For 8 crystals of space group R-3m, the table gives density and volume per atom. The values come from r2SCAN+rVV10 calculations that I run in VASP. I include the mean atomic mass for comparison, but it comes straight from the formula, not from the calculations.

```
crystal,mean atomic mass (u),density (g/cm³),volume per atom (Å³)
ZrTi6N7,34,5.74,9.85
Hf2Ti3O10,44,7.50,9.75
YCl,62,3.69,27.95
ZrHfS4,66,5.78,19.06
Y2Si,69,3.82,29.82
NbSe2,84,6.14,22.62
Ba2N,96,4.61,34.68
PtIr,194,21.87,14.71
```

On the whole, the volume per atom falls as the density rises: where the density is higher, the volume per atom tends to be smaller. Compare NbSe2 with ZrTi6N7. The density is 6.14 g/cm³ for NbSe2 and 5.74 g/cm³ for ZrTi6N7. The volume per atom is 22.62 Å³ and 9.85 Å³. So NbSe2 has the higher density and yet the larger volume per atom. Although NbSe2 takes up more room per atom than ZrTi6N7, it is the denser of the two. Its mean atomic mass is 84 u compared with 34 u, and that outweighs the larger volume. Hf2Ti3O10 has the smallest volume per atom, 9.75 Å³, and Ba2N the largest, 34.68 Å³.